Calculated defect formation energy, maximum shift of a host atom and density of states near the Fermi level for lithium interstitials

Listed below are 8 lithium interstitials with their defect formation energy, maximum shift of a host atom and density of states near the Fermi level, all calculated in VASP 6.6.1 with PBE+D3(BJ).

| crystal | crystal structure | defect | defect formation energy (eV) | max. shift of a host atom (Å) | DOS within 0.4 eV of the Fermi level (states/eV per atom) |
|---|---|---|---|---|---|
| NbWSe2S2 | P-6m2 | Li interstitial, cell of 25 atoms | -1.84 | 0.99 | 0.33 |
| PtSnSe3S | P3m1 | Li interstitial, cell of 25 atoms | -1.46 | 0.31 | 0.22 |
| TiSn2Se6 | R-3 | Li interstitial, cell of 37 atoms | -2.28 | 0.28 | 0.41 |
| Hf3TeSe3S2 | P3m1 | Li interstitial, cell of 37 atoms | -1.65 | 0.20 | 0.21 |
| Ti2TaSnSe8 | P2/m | Li interstitial, cell of 25 atoms | -1.86 | 0.19 | 0.38 |
| ZrHfTe2Se2 | P3m1 | Li interstitial, cell of 25 atoms | -1.62 | 0.14 | 0.28 |
| TiSe2 | CdI2 type | Li interstitial, cell of 28 atoms | -1.77 | 0.06 | 0.35 |
| HfTe2 | CdI2 type | Li interstitial, +1.2% biaxial strain in the (0001) plane, cell of 28 atoms | -1.37 | 0.04 | 0.29 |

At -1.37 eV, the defect formation energy of the Li interstitial in HfTe2 is the highest in the table. That of the Li interstitial in TiSn2Se6, at -2.28 eV, is the lowest. Crystals with a higher defect formation energy tend to have a lower density of states near the Fermi level, though not in every case. The Li interstitial in HfTe2 runs against this: its defect formation energy is higher than that of the Li interstitial in Hf3TeSe3S2 (-1.37 eV against -1.65 eV), yet its density of states near the Fermi level is higher (0.29 states/eV per atom against 0.21 states/eV per atom). The defects carry no charge, and the energies assume exchange of atoms with the pure elements.